## Crystals of space group P2_1/c that contain germanium: band gap, mean nearest-neighbour distance and lattice parameter b

The table below lists the band gap, mean nearest-neighbour distance and lattice parameter b of 7 crystals of space group P2_1/c that contain germanium, all calculated with PBE in Quantum ESPRESSO.

| crystal | band gap (eV) | mean nearest-neighbour distance (Å) | b (Å) |
|---|---|---|---|
| TiGeO4 | 1.5 | 1.92 | 4.5489 |
| NiPdGe2 | 0.0 | 2.43 | 5.6053 |
| SiGeO4 | 2.7 | 1.80 | 4.3720 |
| ZrGeO4 | 2.4 | 1.95 | 4.7079 |
| Pt2SiGe | 0.0 | 2.46 | 6.0900 |
| Ni2SiGe | 0.0 | 2.32 | 5.7784 |
| HfGeO4 | 2.4 | 1.94 | 4.6950 |

Of all the crystals listed, Pt2SiGe has the largest lattice parameter b and SiGeO4 the smallest lattice parameter b: 6.0900 Å and 4.3720 Å, respectively. Going up in mean nearest-neighbour distance, the lattice parameter b mostly goes up as well: a larger mean nearest-neighbour distance tends to come with a larger lattice parameter b. NiPdGe2 and Ni2SiGe go against it. The mean nearest-neighbour distance of NiPdGe2 is larger than that of Ni2SiGe (2.43 Å and 2.32 Å), but the lattice parameter b of NiPdGe2 is smaller: 5.6053 Å compared with 5.7784 Å.